The table lists the density and mean nearest-neighbour distance of 11 crystals that contain platinum, calculated with r2SCAN in VASP. The mean atomic mass is simply worked out from the formula, not obtained from the calculations.

```
crystal             density (g/cm³)  mean nearest-neighbour distance (Å)  mean atomic mass (u)
NiPd3Pt4Si8 (Pm)                9.8                               2.4033                 86.43
Pt3Sn7 (Im-3m)                 10.3                               2.8076                141.62
Pt6Si5 (P2_1/m)                12.9                               2.3993                119.17
CoPtSi (P6_3/mmc)              12.7                               2.4098                 94.03
Cu2Ag3Pt2 (I4/mmm)             13.3                               2.6665                120.12
Pd3PtSi4 (Pm)                   8.7                               2.4313                 78.34
PtGe2Te2Se (Imm2)               7.3                               2.5693                112.42
Pd4Pt2Ge3 (Amm2)               12.5                               2.5162                114.86
NiCuPtMo9 (P4mm)               11.0                               2.7280                 98.41
Co3PtGe4 (Pm)                  10.0                               2.3549                 82.80
TaPtGe (P4/nmm)                14.6                               2.6161                149.55
```

Crystals with a higher mean atomic mass tend to have a higher density as well, though not without exception. Compare Pt3Sn7 with CoPtSi: the mean atomic mass is higher for Pt3Sn7 (141.62 u) than for CoPtSi (94.03 u), while the density of Pt3Sn7 (10.3 g/cm³) is lower than that of CoPtSi (12.7 g/cm³). This is an exception to the tendency. Although the atoms of Pt3Sn7 are heavier, Pt3Sn7 is the less dense of the two, because its atoms take up more room: 22.778 Å³ per atom against 12.334 Å³ for CoPtSi. Of the crystals in the table, TaPtGe has the highest density (14.6 g/cm³) and PtGe2Te2Se has the lowest density (7.3 g/cm³).